Using UPET 0.3.1 with PET-MAD-S 1.6, I obtained the Poisson's ratio and volume per atom of 12 crystals that contain aluminium, listed in the table below. The mean atomic mass in the table is not a result of the calculations but follows directly from the chemical formula.

```
crystal       structure  mean atomic mass (u)  Poisson's ratio  volume per atom (Å³)
Y2Sc3Al2InN8         Pm                    37            0.244                  11.5
Al3Ga3Cu2         P-4m2                    52            0.394                  14.8
AlGaBP3            Imm2                    33            0.224                  17.2
AlGaIn3P5            Cm                    60            0.274                  23.4
Al3AsP2            C222                    36            0.251                  21.3
Al5Ga3As4N4          Cm                    44            0.321                  16.6
AlGaCu2Te4           Pc                    92            0.304                  27.4
AlIrMo6            Pm-3                    99            0.254                  15.2
Al5InSbAs3P2         P1                    55            0.266                  24.0
YSc3Al2N6            Cm                    30            0.208                  11.4
MgAl             P4/mmm                    26            0.232                  18.8
LaAl8Cu4         I4/mmm                    47            0.231                  15.5
```

The Poisson's ratio and the mean atomic mass mostly rise together in this table: a higher Poisson's ratio usually goes with a higher mean atomic mass. This does not hold for Al3Ga3Cu2 and AlIrMo6. Although the Poisson's ratio of Al3Ga3Cu2 is higher (0.394 compared with 0.254), its mean atomic mass of 52 u is lower than the 99 u of AlIrMo6. The Poisson's ratio of Al3AsP2 (0.251) is close to that of AlIrMo6 (0.254), whereas the mean atomic mass is 36 u for Al3AsP2 and 99 u for AlIrMo6. Averaged over the 5 crystals that contain gallium, the Poisson's ratio is 0.303. For the remaining crystals, the mean is 0.241.